# Refractive index, maximum zone-centre phonon frequency without LO shift and formation energy of selected crystals of space group Cm

The table lists the refractive index, maximum zone-centre phonon frequency without LO shift and formation energy of 10 crystals of space group Cm, calculated with PBEsol in VASP.

```
crystal    long-wavelength refractive index  max. phonon at Γ, no LO shift (cm⁻¹)  formation energy (eV/atom)
NbVO5                                 2.406                                964.11                      −2.533
In2SiGeO7                             1.921                               1060.50                      −2.032
GaBiO3                                2.387                                628.10                      −1.627
GaAl3As4                              3.237                                359.33                      −0.402
Al4As3P                               3.041                                404.22                      −0.460
Al2AsP                                2.990                                428.20                      −0.500
GaAlP2                                3.070                                438.08                      −0.485
GaInB2N4                              2.519                                965.14                      −0.331
Y2HfGeO7                              1.905                                887.69                      −3.155
Mg2BeCdS4                             2.232                                502.99                      −1.072
```

- In2SiGeO7 has the highest maximum zone-centre phonon frequency without LO shift in the table (1060.50 cm⁻¹) and GaAl3As4 the lowest (359.33 cm⁻¹).
- There is a general tendency for the maximum zone-centre phonon frequency without LO shift to decrease as the refractive index increases.
- The tendency does not hold for GaInB2N4 and Mg2BeCdS4. Although GaInB2N4 has the higher refractive index of the two (2.519, 2.232), its maximum zone-centre phonon frequency without LO shift of 965.14 cm⁻¹ is higher than the 502.99 cm⁻¹ of Mg2BeCdS4.